**Surface energy and mean nearest-neighbour distance of films with (11-20) faces that contain tungsten**

Here we have calculated the surface energy and mean nearest-neighbour distance for 6 films with (11-20) faces that contain tungsten, using EAM as the method and LAMMPS 22 Jul 2025 as the program, and collected the results in a table.

| crystal | crystal structure | film | surface energy (J/m²) | mean nearest-neighbour distance (Å) |
|---|---|---|---|---|
| WMo6(11-20) | R-3 | 17.6 Å | 2.397 | 2.7040 |
| WMo2(11-20) | P-3m1 | 6.7 Å | 2.312 | 2.7075 |
| W6Mo(11-20) | R-3 | 17.9 Å | 2.999 | 2.7110 |
| AgW2(11-20) | CdI2 type | 6.9 Å | 1.748 | 2.7214 |
| TaWMo(11-20) | P3m1 | 9.1 Å | 2.291 | 2.7289 |
| Ti2TaW3(11-20) | P3m1 | 6.7 Å | 1.985 | 2.7380 |

There is a clear inverse trend between the surface energy and the mean nearest-neighbour distance. On the whole, the crystals with a higher surface energy show a smaller mean nearest-neighbour distance. Not every pair follows the trend, however. W6Mo(11-20) has a higher surface energy than WMo6(11-20), with 2.999 J/m² compared with 2.397 J/m², but its mean nearest-neighbour distance of 2.7110 Å is larger than the 2.7040 Å of WMo6(11-20). Reading down the column, we find that the surface energy is highest for W6Mo(11-20), at 2.999 J/m², and lowest for AgW2(11-20), at 1.748 J/m².